## Point defects in crystals that contain tantalum: change in volume per atom, distance to the site's neighbours and substitution energy

The 12 point defects in crystals that contain tantalum in the table below are compared by their change in volume per atom, distance to the site's neighbours and substitution energy. Every entry is a calculated value, obtained with r2SCAN as implemented in the unnamed code.

```
crystal	crystal structure	defect	change in volume (%)	mean distance to neighbours (Å)	substitution energy (eV)
Ta2O5	Cmmm	V-doped, cell of 28 atoms	-1.478	1.923	2.6
Ta2F	Fmmm	C-doped, cell of 36 atoms	-0.131	2.061	5.3
TaNbC2	P-6m2	V-doped, cell of 32 atoms	-1.185	2.088	0.3
TaNbN2	P-6	B-doped, cell of 36 atoms	0.848	2.174	2.8
Ta2VC3	Immm	Ti-doped, cell of 30 atoms	-0.649	2.179	-0.9
Ti3Ta3Si2C4	P3m1	V-doped, cell of 48 atoms	-0.747	2.184	0.6
Ta6C2N	P312	O-doped, cell of 27 atoms	-0.302	2.196	-1.7
HfTaNb4N6	Amm2	O-doped, cell of 24 atoms	0.331	2.261	-1.0
TiTaC	Imma	Sc-doped, cell of 24 atoms	1.581	2.266	0.4
Ta2VB6	R-3m	Nb-doped, cell of 36 atoms	1.194	2.433	-0.1
TaV4Mo	F-43m	Nb-doped, cell of 24 atoms	1.583	2.540	0.7
TiTaSi4	F222	Ge-doped, cell of 36 atoms	0.498	2.854	0.4
```

Read row by row, the table suggests that the distance to the site's neighbours mostly follows the change in volume per atom upward. The tendency does not hold everywhere. For C-doped Ta2F, the change in volume per atom is -0.131 %, above the -0.747 % of V-doped Ti3Ta3Si2C4, but the distance to the site's neighbours of C-doped Ta2F, 2.061 Å, is smaller than that of V-doped Ti3Ta3Si2C4, 2.184 Å.

Also at odds with the trend are B-doped TaNbN2 and O-doped Ta6C2N. The change in volume per atom of B-doped TaNbN2, 0.848 %, is larger than that of O-doped Ta6C2N, -0.302 %, whereas the distance to the site's neighbours of B-doped TaNbN2, 2.174 Å, is smaller than the 2.196 Å found for O-doped Ta6C2N. Separating out the 3 crystals that contain titanium gives an average distance to the site's neighbours of 2.435 Å for this group and 2.206 Å for all others. All defects are taken to be neutral. Their energies are given for atoms exchanged with the pure elements.